This table records the Young's modulus, lattice parameter a and elastic constant C11 obtained for 16 crystals with the Heusler structure. All values were calculated with r2SCAN in the unnamed code.

| crystal | Young's modulus (GPa) | a (Å) | C11 (GPa) |
|---|---|---|---|
| Mg2ZnAg | 76 | 6.57 | 77.78 |
| TiAlRu2 | 263 | 6.05 | 364.45 |
| AlRu2W | 156 | 6.09 | 293.17 |
| Al2CoPt | 237 | 5.94 | 266.13 |
| ZrNbMo2 | 92 | 6.54 | 285.05 |
| LiPd2Si | 127 | 5.90 | 181.03 |
| LiSc2Co | 68 | 6.41 | 139.24 |
| YInCu2 | 109 | 6.60 | 140.35 |
| Ac2ZnSn | 48 | 8.03 | 61.38 |
| LuYCu2 | 102 | 6.83 | 132.24 |
| LiAl2Co | 192 | 5.81 | 177.15 |
| Ac2ZnGe | 58 | 7.80 | 73.13 |
| TiZnNi2 | 155 | 5.81 | 208.08 |
| LiCo2Si | 330 | 5.41 | 354.81 |
| FeCo2Ge | 264 | 5.70 | 300.49 |
| AlNi2Mo | 143 | 5.86 | 235.53 |

TiAlRu2 had the highest elastic constant C11 in the table (364.45 GPa), and Ac2ZnSn had the lowest elastic constant C11 (61.38 GPa). Crystals with a higher Young's modulus mostly had a higher elastic constant C11 as well. LiAl2Co and ZrNbMo2 did not follow this tendency. LiAl2Co had the higher Young's modulus of the two (192 GPa against 92 GPa), but its elastic constant C11 of 177.15 GPa was lower than the 285.05 GPa of ZrNbMo2. Of the entries, 4 contain zinc. Their mean elastic constant C11 was 105.09 GPa, compared with 239.14 GPa for the others.